Comparing basal-plane product of resistivity and mean free path, Debye temperature, lattice parameter a and basal-plane Drude plasma energy across crystals of the NiAs type

Here we look at 6 crystals of the NiAs type. Their basal-plane product of resistivity and mean free path, Debye temperature, lattice parameter a and basal-plane Drude plasma energy were calculated with PBE, using VASP 6.6.1, and are given in the table.

| crystal | basal-plane product of resistivity and mean free path (×10⁻¹⁶ Ω m²) | elastic Debye temperature (K) | a (Å) | basal-plane Drude plasma energy (eV) |
|---|---|---|---|---|
| PtBi | 9.1 | 169.2 | 4.429 | 7.27 |
| PtPb | 9.2 | 167.1 | 4.379 | 6.90 |
| PtSb | 10.2 | 195.5 | 4.227 | 6.52 |
| TiAs | 17.5 | 424.0 | 3.663 | 2.87 |
| ZrN | 28.3 | 641.5 | 3.194 | 3.51 |
| TaN | 37.0 | 564.8 | 2.969 | 2.49 |

Of all the crystals in the table, ZrN has the highest Debye temperature (641.5 K) and PtPb the lowest (167.1 K). In general, the lattice parameter a goes down as the Debye temperature goes up, although not in every case. One case that goes against this is PtBi compared with PtPb. With a Debye temperature of 169.2 K against 167.1 K, PtBi has the higher Debye temperature, but its lattice parameter a of 4.429 Å is larger than the 4.379 Å of PtPb. The 3 crystals that contain platinum have a mean Debye temperature of 177.3 K, compared with 543.4 K for the others.